# Computed volume per atom and density for selected crystals of space group Pm-3n

The values in the table were not taken from experiment but calculated with PBE in the unnamed plane-wave code: they gave the volume per atom and density of 11 crystals of space group Pm-3n. The mean atomic mass needed no calculation of the kind described above, since it followed from the formula alone.

```
crystal  mean atomic mass (u)  volume per atom (Å³)  density (g/cm³)
NaCl3                   32.34                 21.11              2.5
BeS3                    26.30                 14.72              3.0
P                       30.97                 14.71              3.5
CdSe                    95.69                 36.82              4.3
Br                      79.90                 26.50              5.0
Te                     127.60                 28.93              7.3
SnO3                    41.68                  9.39              7.4
Mo3Si                   78.98                 14.76              8.9
Lu                     174.97                 30.69              9.5
Pb                     207.20                 32.81             10.5
Ta                     180.95                 18.74             16.0
```

The table showed a tendency for the mean atomic mass to be higher in crystals whose density was higher. One exception was SnO3. Its density of 7.4 g/cm³ was higher than the 4.3 g/cm³ of CdSe, but its mean atomic mass of 41.68 u was lower than the 95.69 u of CdSe. The heavier atoms of CdSe would have raised its density, yet it was less dense than SnO3. This was because each atom of CdSe occupied more space, 36.82 Å³ against 9.39 Å³. Mean atomic mass divided by volume per atom gives the density, so the volume difference decided it. Although their densities were close (7.3 g/cm³ for Te, 7.4 g/cm³ for SnO3), the mean atomic masses differed clearly: 127.60 u against 41.68 u.